The following table gives calculated values of effective electron mass and minimum direct gap for 8 crystals that contain germanium. All values were obtained with LDA in CP2K.

| crystal | electron mass (mₑ) | minimum direct gap (eV) |
|---|---|---|
| Ti3GeO8 (R3m) | 1.20 | 3.498 |
| Si2GeO6 (C222) | 0.78 | 5.300 |
| CdGe2I6 (P-3m1) | 0.54 | 1.945 |
| GeC5 (P3m1) | 0.44 | 2.940 |
| YGeSb3Te7 (P3m1) | 0.39 | 0.335 |
| GePbC2 (P-4m2) | 0.31 | 1.948 |
| TiGe3O6 (P4/mmm) | 0.25 | 1.767 |
| Ge3SnO8 (C2/m) | 0.23 | 1.567 |

In general, the minimum direct gap increases with the effective electron mass, although the correspondence is not strict. One departure concerns YGeSb3Te7 and TiGe3O6. With an effective electron mass of 0.39 mₑ, YGeSb3Te7 exceeds TiGe3O6 (0.25 mₑ), while its minimum direct gap, at 0.335 eV, is smaller than that of TiGe3O6, at 1.767 eV. The minimum direct gap ranges from 0.335 eV for YGeSb3Te7 to 5.300 eV for Si2GeO6.